Results for crystals that contain aluminium: transverse speed of sound, elastic constant C44, Poisson's ratio and maximum zone-centre phonon frequency without LO shift

Below are 8 crystals that contain aluminium with their transverse speed of sound, elastic constant C44, Poisson's ratio and maximum zone-centre phonon frequency without LO shift. All values were calculated with SevenNet-0 in SevenNet.

```
crystal	transverse speed of sound (km/s)	C44 (GPa)	Poisson's ratio	max. phonon at Γ, no LO shift (cm⁻¹)
Al3CoNiRu (P4mm)	3.0	81	0.37	355.5
Al2PdRu (P4/mmm)	2.5	59	0.37	361.8
NbAlMoC (P-6m2)	2.8	48	0.36	470.8
Hf5AlSiC3 (R3m)	2.6	76	0.31	571.9
YAlO3 (R-3)	3.7	72	0.32	655.2
ScAl2InN4 (P-42m)	4.0	93	0.32	661.5
ScAl2InO6 (R3)	4.2	81	0.28	665.5
LaAl2BiO6 (P4/mmm)	3.8	122	0.27	680.4
```

If you compare two crystals, the one with the higher Poisson's ratio usually has the lower maximum zone-centre phonon frequency without LO shift. ScAl2InN4 goes against this: its Poisson's ratio is higher than that of Hf5AlSiC3 (0.32 against 0.31), yet its maximum zone-centre phonon frequency without LO shift is higher (661.5 cm⁻¹ against 571.9 cm⁻¹). The calculations don't establish that all of these crystals can be made. Some are purely hypothetical.